### Results for crystals that contain magnesium: band gaps

Below you find the band gaps for 9 crystals that contain magnesium. The numbers are calculated values. We used G0W0@HSE06 in VASP. The crystal structures were relaxed beforehand with a different method, r2SCAN. No calculation is behind the mean atomic mass. You can read it off the formula.

| crystal | structure | mean atomic mass (u) | band gap (eV) |
|---|---|---|---|
| MgAlGaO4 | Cm | 26 | 6.418 |
| MgS | P6_3mc | 28 | 5.567 |
| MgMoO4 | I4_1/a | 31 | 4.439 |
| MgZn2O3 | P3m1 | 34 | 3.718 |
| Mg8SiGe3 | Pm-3m | 37 | 0.530 |
| Mg2Ge | antifluorite | 40 | 0.558 |
| MgZn2SeS2 | P3m1 | 50 | 3.461 |
| MgTe | wurtzite | 76 | 4.156 |
| MgZn3Te2Se2 | P3m1 | 79 | 1.946 |

In most cases a higher mean atomic mass goes with a smaller band gap. Compare MgTe with Mg8SiGe3. The mean atomic mass is 76 u for MgTe and 37 u for Mg8SiGe3. By the tendency, you would expect the opposite of what we find: the band gap of MgTe is larger, 4.156 eV against 0.530 eV. The mean band gap is 4.858 eV for the 3 crystals that contain oxygen. It is 2.703 eV for all the others. The band gap spans a range from 0.530 eV for Mg8SiGe3 to 6.418 eV for MgAlGaO4. Some of these crystals exist only on paper. Calculations of this kind cannot show which of them can be made.